Maximum zone-centre phonon frequency without LO shift and mean nearest-neighbour distance of crystals of space group P4/mmm

Listed: maximum zone-centre phonon frequency without LO shift and mean nearest-neighbour distance of 13 crystals of space group P4/mmm, computed with PET-OMat-S in UPET.

```
crystal    max. phonon at Γ, no LO shift (cm⁻¹)  mean nearest-neighbour distance (Å)
Cs2SnPbI6                                 109.6                               3.4206
La2ZnRh                                   128.8                               3.1528
MgIn                                      186.6                               3.1606
Fe2CoPt5                                  206.4                               2.7015
CoCu3                                     265.4                               2.5073
TiAl3                                     312.5                               2.8114
Al2Cu                                     346.1                               2.5118
TiAl6Mo                                   368.4                               2.6955
VNi2RuSi8                                 423.9                               2.3786
TaNbN2                                    431.8                               2.2185
Li2TiAu                                   443.0                               2.6819
CdCuO2                                    469.4                               2.2698
BaSrTa2O6                                 642.9                               2.2081
```

The mean nearest-neighbour distance ranges from 2.2081 Å for BaSrTa2O6 to 3.4206 Å for Cs2SnPbI6. A tendency is seen: as the maximum zone-centre phonon frequency without LO shift rises, the mean nearest-neighbour distance mostly falls. Against this trend, the mean nearest-neighbour distance of TiAl6Mo (2.6955 Å) is larger than that of CoCu3 (2.5073 Å), even though the maximum zone-centre phonon frequency without LO shift of TiAl6Mo (368.4 cm⁻¹) is higher than that of CoCu3 (265.4 cm⁻¹). Calculations of this kind do not show whether all of these crystals can be made. Some exist only on paper.